Calculated values of volume per atom, density of states near the Fermi level and density across crystals of space group I4/mmm that contain phosphorus

The table below lists the volume per atom, density of states near the Fermi level and density of 9 crystals of space group I4/mmm that contain phosphorus, calculated with PBEsol in SIESTA. The mean atomic mass in the table is not a calculated result but follows directly from the chemical formula.

| crystal | volume per atom (Å³) | DOS within 0.2 eV of the Fermi level (states/eV per atom) | mean atomic mass (u) | density (g/cm³) |
|---|---|---|---|---|
| CaRu2P2 | 15.71 | 0.29 | 61 | 6.428 |
| SrCu2P2 | 16.40 | 0.30 | 55 | 5.603 |
| LaNi2P2 | 15.01 | 0.37 | 64 | 7.040 |
| YAu2P2 | 18.30 | 0.39 | 109 | 9.884 |
| LiNi2P2 | 12.71 | 0.49 | 37 | 4.869 |
| CsSc2P2 | 29.29 | 0.64 | 57 | 3.229 |
| BaRh2P2 | 19.31 | 0.65 | 81 | 6.967 |
| CsV2P2 | 22.15 | 0.89 | 59 | 4.450 |
| La2P | 26.66 | 1.27 | 103 | 6.410 |

As a rule, though not in every case, the volume per atom is larger where the density of states near the Fermi level is higher. LiNi2P2 and SrCu2P2 go against this tendency. LiNi2P2 has the higher density of states near the Fermi level (0.49 states/eV per atom against 0.30 states/eV per atom), yet its volume per atom is smaller (12.71 Å³ against 16.40 Å³). In terms of volume per atom, the extremes are CsSc2P2 (29.29 Å³) and LiNi2P2 (12.71 Å³). Although the density of states near the Fermi level of CsSc2P2 (0.64 states/eV per atom) is close to that of BaRh2P2 (0.65 states/eV per atom), their volume per atom differs markedly: 29.29 Å³ against 19.31 Å³.